This page gives calculated density, elastic constant C13 and longitudinal speed of sound for 10 crystals that contain tellurium. The calculations were done in UPET 0.3.1 at the PET-OMat-S level.

| crystal | structure | density (g/cm³) | C13 (GPa) | longitudinal speed of sound (km/s) |
|---|---|---|---|---|
| Zn5TeSeS3 | R3m | 4.62 | 34.33 | 4.521 |
| Zn3TeS2 | I-4m2 | 4.64 | 44.67 | 4.459 |
| Zn5Te2S3 | R3m | 4.73 | 31.07 | 4.302 |
| ZnFeTe2 | P-3m1 | 7.74 | 43.63 | 3.687 |
| MgSnTeSe | R3m | 5.30 | 24.60 | 3.550 |
| ZnAg2SiTe4 | I-4 | 5.54 | 34.61 | 3.356 |
| MgCd5Te3Se3 | P3m1 | 5.12 | 26.05 | 3.332 |
| GeTe | R3m | 5.87 | 18.90 | 3.071 |
| Li2CdGeTe4 | I-42m | 4.61 | 19.35 | 3.014 |
| LiYTe2 | R3m | 3.87 | 13.17 | 2.515 |

On the whole, the longitudinal speed of sound and the elastic constant C13 go up together: a higher longitudinal speed of sound tends to come with a higher elastic constant C13. Zn5TeSeS3 and ZnFeTe2 go the other way. Although the longitudinal speed of sound of Zn5TeSeS3 (4.521 km/s) is higher than that of ZnFeTe2 (3.687 km/s), the elastic constant C13 of Zn5TeSeS3 (34.33 GPa) is lower than that of ZnFeTe2 (43.63 GPa). Zn5Te2S3 and ZnAg2SiTe4 are a further case. With a longitudinal speed of sound of 4.302 km/s against 3.356 km/s, Zn5Te2S3 has the higher longitudinal speed of sound, and still its elastic constant C13 is lower: 31.07 GPa for Zn5Te2S3, 34.61 GPa for ZnAg2SiTe4. The mean elastic constant C13 is 37.66 GPa for the 5 crystals that contain zinc and 20.41 GPa for all other crystals in the table. Of all crystals in the table, Zn3TeS2 has the highest elastic constant C13 (44.67 GPa) and LiYTe2 the lowest elastic constant C13 (13.17 GPa).